## Copper interstitials: maximum gap near the Fermi level and defect formation energy

The table lists maximum gap near the Fermi level and defect formation energy for 7 copper interstitials. All values were calculated with r2SCAN in GPAW.

```
crystal,crystal structure,defect,max. gap near the Fermi level (eV),defect formation energy (eV)
TaNbO5,Immm,"Cu interstitial, cell of 29 atoms",0.694,2.137
SnC,P6_3mc,"Cu interstitial, cell of 33 atoms",0.912,4.037
GaCuS2,I-42d,"Cu interstitial, cell of 33 atoms",1.054,2.918
NaSbTe2,R-3m,"Cu interstitial, cell of 29 atoms",0.830,1.388
ZrHfTiGeO8,I-4,"Cu interstitial, cell of 25 atoms",1.364,4.845
Pb3TeSeS,P3m1,"Cu interstitial, cell of 25 atoms",0.710,1.297
MgO,wurtzite,"Cu interstitial, cell of 37 atoms",2.063,5.902
```

There is a tendency here. Crystals with a larger maximum gap near the Fermi level usually have a higher defect formation energy. Compare the Cu interstitial in GaCuS2 with the Cu interstitial in SnC. The Cu interstitial in GaCuS2 has the larger maximum gap near the Fermi level (1.054 eV against 0.912 eV), but its defect formation energy is lower (2.918 eV against 4.037 eV).

Mean defect formation energy: 4.295 eV for the 3 crystals that contain oxygen, 2.410 eV for the rest. Defect formation energy ranges from 1.297 eV for the Cu interstitial in Pb3TeSeS to 5.902 eV for the Cu interstitial in MgO.